Below you will find 8 films with (0001) faces. Their work function and density of states near the Fermi level were calculated with PW91, and GPAW was the program used. These calculations start from structures that had already been relaxed with PBE.

| crystal | crystal structure | film | work function (eV) | DOS within 0.2 eV of the Fermi level (states/eV per atom) |
|---|---|---|---|---|
| Cu3Sn(0001) | – | 9 Å, Sn at the surface | 4.475 | 0.282 |
| CrW4(0001) | R-3m | 13.5 Å | 4.200 | 0.718 |
| Ge2Pb3(0001) | – | 15 Å, Ge at the surface | 4.449 | 0.579 |
| FeAg2(0001) | – | 14 Å, Fe at the surface | 4.359 | 1.031 |
| Ag(0001) | – | 14 Å, Ag at the surface | 4.471 | 0.304 |
| Sn2Pb3(0001) | – | 15 Å, Sn at the surface | 4.055 | 0.676 |
| Cu(0001) | hcp | 12.6 Å | 4.423 | 0.303 |
| Pb(0001) | – | 15 Å, Pb at the surface | 3.849 | 0.703 |

- Looking down the column, FeAg2(0001) has the highest density of states near the Fermi level in the table (1.031 states/eV per atom), while Cu3Sn(0001) has the lowest (0.282 states/eV per atom).
- As a general pattern, the density of states near the Fermi level tends to be lower where the work function is larger. Some crystals may not follow it.
- Not every pair follows it. Compare FeAg2(0001) and Sn2Pb3(0001): the work function of FeAg2(0001) is 4.359 eV, that of Sn2Pb3(0001) is 4.055 eV, but for the density of states near the Fermi level we find 1.031 states/eV per atom for FeAg2(0001) and 0.676 states/eV per atom for Sn2Pb3(0001), so the density of states near the Fermi level of FeAg2(0001) is higher.